**Calculated values of change in volume per atom and substitution energy, lead-doped crystals**

The table lists the change in volume per atom and substitution energy of 13 lead-doped crystals, calculated with r2SCAN in VASP 6.6.1.

| crystal | crystal structure | defect | change in volume (%) | substitution energy (eV) |
|---|---|---|---|---|
| Al3BAs2P2 | P3m1 | Pb-doped, cell of 32 atoms | 5.23 | −0.03 |
| LiZnP | half-Heusler | Pb-doped, cell of 48 atoms | 4.16 | 5.35 |
| GaAgTe2 | I-42d | Pb-doped, cell of 32 atoms | 3.75 | 1.28 |
| AlGa2InO6 | R3 | Pb-doped, cell of 40 atoms | 3.72 | 7.46 |
| Ga2TeS2 | I4_1md | Pb-doped, cell of 30 atoms | 3.30 | 1.68 |
| Ta2NbN3 | P-6 | Pb-doped, cell of 36 atoms | 3.23 | 8.09 |
| YScInN3 | P3m1 | Pb-doped, cell of 24 atoms | 2.31 | 2.64 |
| ScN | rock salt | Pb-doped, cell of 32 atoms | 1.41 | 7.66 |
| In | bcc | Pb-doped, cell of 32 atoms | 0.80 | 0.11 |
| Y2O3 | Ia-3 | Pb-doped, cell of 40 atoms | 0.79 | 7.76 |
| Ba4Bi3 | I-43d | Pb-doped, cell of 28 atoms | 0.16 | 1.17 |
| Nb3Bi | Pm-3n | Pb-doped, cell of 32 atoms | 0.02 | 0.20 |
| TlCl | rock salt | Pb-doped, cell of 32 atoms | −0.63 | 1.46 |

The largest and smallest values of substitution energy are found for Pb-doped Ta2NbN3 (8.09 eV) and Pb-doped Al3BAs2P2 (−0.03 eV) respectively. The data give no clear connection between change in volume per atom and substitution energy. Pb-doped In and Pb-doped Y2O3 have nearly the same change in volume per atom (0.80 % and 0.79 %) but clearly different substitution energy (0.11 eV and 7.76 eV). Only neutral defects are considered, and atoms are exchanged with the pure elements in the energies given.